# Summary of ionisation energy, mean nearest-neighbour distance and surface energy for films with (100) faces

For 12 films with (100) faces, the ionisation energy, mean nearest-neighbour distance and surface energy were calculated with r2SCAN+rVV10, using the unnamed plane-wave code. The results are given in the table below.

\begin{tabular}{lrrrrr}
\hline
crystal & crystal structure & film & ionisation energy (eV) & mean nearest-neighbour distance (Å) & surface energy (J/m²) \\
\hline
BeO(100) & P4\_2/mnm & 11.5 Å & 7.21 & 1.5779 & 1.2 \\
ThHfSi2O8(100) & I-4m2 & 10.3 Å & 7.30 & 1.7251 & 1.1 \\
KLaTi2O6(100) & I-42m & 10.9 Å & 6.51 & 1.9926 & 1.3 \\
KLaTiO4(100) & P4/nmm & 7.6 Å & 4.80 & 2.0891 & 1.1 \\
Li3PS4(100) & I-42m & 11.1 Å & 5.99 & 2.1573 & 0.6 \\
Cu2GeSe2S(100) & Cmc2\_1 & 5.8 Å & 5.25 & 2.2752 & 0.4 \\
CuSbS2(100) & Pnma & 15.0 Å & 5.13 & 2.3308 & 0.6 \\
LaZnPO(100) & P4/nmm & 12.0 Å & 4.00 & 2.3478 & 1.2 \\
Ga3As2P(100) & I-4m2 & 6.0 Å & 5.33 & 2.3903 & 1.0 \\
Ca4As2O(100) & I4/mmm & 11.2 Å & 2.98 & 2.5464 & 1.1 \\
Sr3SiO(100) & Pnma & 7.1 Å & 2.06 & 2.5927 & 0.7 \\
PbSe2(100) & I4/mcm & 6.4 Å & 5.04 & 2.5958 & 0.5 \\
\hline
\end{tabular}

Of the crystals in the table, ThHfSi2O8(100) has the highest ionisation energy, at 7.30 eV, and Sr3SiO(100) has the lowest, at 2.06 eV. In most cases, a higher ionisation energy goes together with a smaller mean nearest-neighbour distance. One exception: Ga3As2P(100) has a higher ionisation energy than KLaTiO4(100) (5.33 eV against 4.80 eV), while the mean nearest-neighbour distance of Ga3As2P(100) is larger (2.3903 Å against 2.0891 Å).